For 13 crystals of space group C2/m that contain oxygen, the effective electron mass and band gap listed in the table are results of calculations carried out with VASP at the PBEsol level. All crystals were first relaxed at the PBE level, and these structures were then used throughout. The mean atomic mass given in the table is not a calculated result but follows directly from the chemical formula.

| crystal | electron mass (mₑ) | band gap (eV) | mean atomic mass (u) |
|---|---|---|---|
| Ba2SO5 | 0.5 | 3.36 | 48.34 |
| In2Si2O7 | 0.3 | 2.62 | 36.16 |
| Lu4ZrSe4O4 | 0.3 | 0.57 | 90.08 |
| Pb2SO5 | 0.6 | 3.07 | 65.81 |
| Ga2O3 | 0.2 | 1.93 | 37.49 |
| Lu4HfSe4O4 | 0.3 | 0.80 | 96.79 |
| LuGaO3 | 0.3 | 3.23 | 58.54 |
| NaBiO2 | 0.5 | 1.52 | 65.99 |
| Lu2Si2O7 | 0.4 | 4.58 | 47.10 |
| YAlO3 | 0.9 | 3.92 | 32.78 |
| MgSiO3 | 0.4 | 4.34 | 20.08 |
| LiPbIO | 0.5 | 2.34 | 89.26 |
| Hf2SiGeO8 | 0.4 | 1.45 | 48.81 |

Lu4ZrSe4O4 has the smallest band gap in the table, 0.57 eV, whereas that of Lu2Si2O7, 4.58 eV, is the largest. On the whole, the mean atomic mass and the band gap move in opposite directions: where the mean atomic mass is higher, the band gap is usually smaller. One departure from the trend concerns LuGaO3 and Ga2O3. Although the mean atomic mass of LuGaO3 is higher, at 58.54 u compared with 37.49 u, its band gap is larger, 3.23 eV against 1.93 eV. Ba2SO5 and Hf2SiGeO8 have nearly the same mean atomic mass, 48.34 u and 48.81 u, but clearly different band gaps, 3.36 eV and 1.45 eV.

Calculations of this kind do not show whether all of these crystals can be made, and some of them exist only on paper.